Point defects in crystals that contain germanium: substitution energy and density of states near the Fermi level

This table collects 10 point defects in crystals that contain germanium together with their substitution energy and density of states near the Fermi level. The values come from calculations with PBEsol, run in VASP.

| crystal | crystal structure | defect | substitution energy (eV) | DOS within 0.4 eV of the Fermi level (states/eV per atom) |
|---|---|---|---|---|
| GeSn5 | Cm | Al-doped, cell of 24 atoms | 0.3 | 0.166 |
| SiGe2Sn | R3m | Bi-doped, cell of 32 atoms | 0.8 | 0.175 |
| SiGe2Pb | P-4m2 | Bi-doped, cell of 32 atoms | 0.7 | 0.183 |
| Si4GeC3 | P-43m | Ga-doped, cell of 32 atoms | 0.9 | 0.184 |
| SiGe2C | P3m1 | Mg-doped, cell of 36 atoms | 0.7 | 0.190 |
| Pt4Si3Ge | Pm | Co-doped, cell of 32 atoms | 0.1 | 0.264 |
| PdPtSiGe | Pm | Au-doped, cell of 32 atoms | 1.5 | 0.289 |
| ZrTiSi2Ge2 | P2 | W-doped, cell of 24 atoms | 1.2 | 0.301 |
| Ni6Pt2Si3Ge | Pm | Ga-doped, cell of 24 atoms | 0.2 | 0.374 |
| YPt2Ge2 | Cmme | As-doped, cell of 30 atoms | 0.3 | 0.508 |

If you compare the substitution energy with the density of states near the Fermi level, no clear pattern shows up in this table. Of all the crystals in the table, Au-doped PdPtSiGe has the highest substitution energy, 1.5 eV, and Co-doped Pt4Si3Ge has the lowest, 0.1 eV.